### Computed effective electron mass and minimum direct gap of selected crystals of three elements

The table lists the effective electron mass and minimum direct gap of 13 crystals of three elements, calculated with PBEsol+D3 in SIESTA. The mean atomic mass is taken from the formula, so it is not an output of the calculations.

| crystal | structure | electron mass (mₑ) | minimum direct gap (eV) | mean atomic mass (u) |
|---|---|---|---|---|
| Al2InSb3 | P3m1 | 0.059 | 0.785 | 89.0 |
| Zn2TeSe | Pmn2_1 | 0.094 | 0.963 | 84.3 |
| SnSeS | P3m1 | 0.281 | 0.880 | 76.6 |
| Al2InAs3 | P3m1 | 0.073 | 0.951 | 65.6 |
| LaClO | P4/nmm | 0.682 | 3.883 | 63.5 |
| Zn3SeS2 | I-4m2 | 0.157 | 2.082 | 56.5 |
| Al2SbP | P3m1 | 0.164 | 0.318 | 51.7 |
| Zn2In2O5 | P6_3/mmc | 0.142 | 0.854 | 48.9 |
| LiInS2 | R-3m | 0.448 | 1.702 | 46.5 |
| Al2InP3 | P3m1 | 0.335 | 2.006 | 43.6 |
| ZnSiN2 | Pna2_1 | 0.324 | 3.822 | 30.4 |
| Si2GeO6 | C222 | 1.681 | 4.514 | 25.0 |
| CaSi2O5 | C2/c | 0.441 | 5.204 | 22.0 |

The largest minimum direct gap belongs to CaSi2O5, at 5.204 eV, while Al2SbP has the smallest, at 0.318 eV. The effective electron mass and the minimum direct gap tend to rise together: a larger effective electron mass usually goes with a larger minimum direct gap. Al2SbP goes against this tendency: its effective electron mass is larger than that of Al2InAs3 (0.164 mₑ against 0.073 mₑ), yet its minimum direct gap is smaller (0.318 eV against 0.951 eV).